## Point defects in crystals that contain gallium: calculated distance to the site's neighbours and change in volume per atom

This table gives the distance to the site's neighbours and change in volume per atom for 17 point defects in crystals that contain gallium. The values come from calculations with PBE, done in VASP.

```
crystal      crystal structure                                                                defect  mean distance to neighbours (Å)  change in volume (%)
Ga3SbAs2                  P3m1                                            Si-doped, cell of 36 atoms                             2.41                  −1.8
Ga5As2PN2                   Cm                                                                20% Si                             1.77                  −0.8
GaIn4Sb3As2                R3m                                            Hg-doped, cell of 30 atoms                             2.75                  −0.5
AlGaB2N4                  P3m1                                            Zn-doped, cell of 32 atoms                             1.93                  −0.4
ScGaIn2O6                   R3                                            Mo-doped, cell of 40 atoms                             2.14                  −0.3
Ga3InSb4                  Amm2                                                              12.5% Sn                             2.71                  −0.1
GaInAs2                   P3m1  Ge-doped, −1.5% biaxial strain in the (0001) plane, cell of 36 atoms                             2.55                   0.1
GaAgO2                P6_3/mmc                                                                 25% N                             2.05                   0.3
AlGa                      Aem2                                            Pb-doped, cell of 32 atoms                             3.23                   0.6
Al2Ga3InN6                  Cm                                                              16.7% Ge                             1.94                   1.2
AlGa5N6                   P3m1                                             O-doped, cell of 36 atoms                             2.05                   1.4
GaBP2                      R3m                    14.3% Zn, +1.6% biaxial strain in the (0001) plane                             2.38                   1.5
Al3GaO6                     R3                                            Zn-doped, cell of 40 atoms                             2.08                   1.5
AlGa2P3                   P3m1                                            Sn-doped, cell of 24 atoms                             2.54                   2.6
Al5GaN6                   P3m1                                                               16.7% C                             2.01                   2.9
Al2Ga2P3N                   C2                                            Si-doped, cell of 32 atoms                             2.38                   4.6
Ga4SbAsP2                 P3m1                                                                25% Hg                             2.57                   4.6
```

No clear link between the change in volume per atom and the distance to the site's neighbours can be seen here. The distance to the site's neighbours averages 2.01 Å over the 6 crystals that contain nitrogen. Over the rest it averages 2.49 Å.